Below are band gap and ionisation energy of 9 films that contain selenium. They come from PBE calculations run in PySCF 2.15.1.

```
crystal         crystal structure                     film  band gap (eV)  ionisation energy (eV)
PbSe(110)               rock salt                    4.4 Å            1.5                     4.8
Mg2TeSe(001)                    –  12 Å, Se at the surface            0.9                     5.0
SnPb4Se5(100)              I4/mmm                    8.8 Å            0.9                     4.6
Zn2TeSe(11-20)               P3m1                    6.3 Å            2.1                     5.7
Pb5SeS4(100)                 C2/m                   18.5 Å            0.7                     4.5
Pb2SeS(11-20)                R-3m                    8.6 Å            1.2                     4.7
Cd2TeSe(110)                    –   9 Å, Te at the surface            1.3                     5.2
Pb2TeSe(11-20)               R-3m                    9.0 Å            1.0                     4.8
Cd2SeS(11-20)                P3m1                    8.6 Å            1.7                     6.0
```

On the whole, the ionisation energy follows the band gap upward. One exception involves Pb2SeS(11-20) and Mg2TeSe(001). Of the two, Pb2SeS(11-20) has the larger band gap, 1.2 eV to 0.9 eV. Its ionisation energy, at 4.7 eV, is lower than the 5.0 eV of Mg2TeSe(001).